### Calculated product of resistivity and mean free path, basal-plane phonon-limited resistivity at 300 K, electron mean free path at 300 K and electron–phonon coupling constant of crystals that contain tantalum

Below are 13 crystals that contain tantalum with their product of resistivity and mean free path, basal-plane phonon-limited resistivity at 300 K, electron mean free path at 300 K and electron–phonon coupling constant, all computed with PBEsol using the unnamed plane-wave code.

\begin{tabular}{lrrrr}
\hline
crystal & resistivity × mean free path (×10⁻¹⁶ Ω m²) & basal-plane phonon-limited resistivity at 300 K (μΩ cm) & electron mean free path at 300 K (nm) & electron–phonon coupling λ \\
\hline
TaNb2 (I4/mmm) & 4.5 & 16.75 & 2.89 & 1.130 \\
TaV (P4/mmm) & 4.7 & 24.22 & 2.01 & 1.232 \\
Ta2Nb (CdI2 type) & 5.4 & 19.38 & 3.16 & 0.915 \\
TaWMo (P3m1) & 8.4 & 4.40 & 20.39 & 0.213 \\
TiTaB2 (P4/mmm) & 9.0 & 6.28 & 15.86 & 0.275 \\
ZrTa2C3 (I4/mmm) & 9.2 & 20.88 & 5.02 & 0.685 \\
TaWMoP3 (R3) & 11.0 & 19.38 & 7.66 & 0.323 \\
Ta2Nb2CN (P3m1) & 11.5 & 20.73 & 6.71 & 0.437 \\
Ta2VCN2 (P3m1) & 12.8 & 16.59 & 5.55 & 0.307 \\
Ta3Ru2W (P4/mmm) & 13.1 & 49.03 & 4.03 & 0.972 \\
TaSiGe (I4mm) & 13.1 & 9.11 & 13.74 & 0.274 \\
TaSiC2 (P3m1) & 13.4 & 70.84 & 2.38 & 0.927 \\
ZrTaSi (P4/nmm) & 16.6 & 12.31 & 10.93 & 0.239 \\
\hline
\end{tabular}

The basal-plane phonon-limited resistivity at 300 K ranges from 4.40 μΩ cm for TaWMo to 70.84 μΩ cm for TaSiC2. On the whole, the electron mean free path at 300 K is shorter for crystals whose basal-plane phonon-limited resistivity at 300 K is higher. The tendency fails for ZrTa2C3 compared with TaNb2. Its basal-plane phonon-limited resistivity at 300 K is higher (20.88 μΩ cm against 16.75 μΩ cm), but its electron mean free path at 300 K is longer (5.02 nm against 2.89 nm).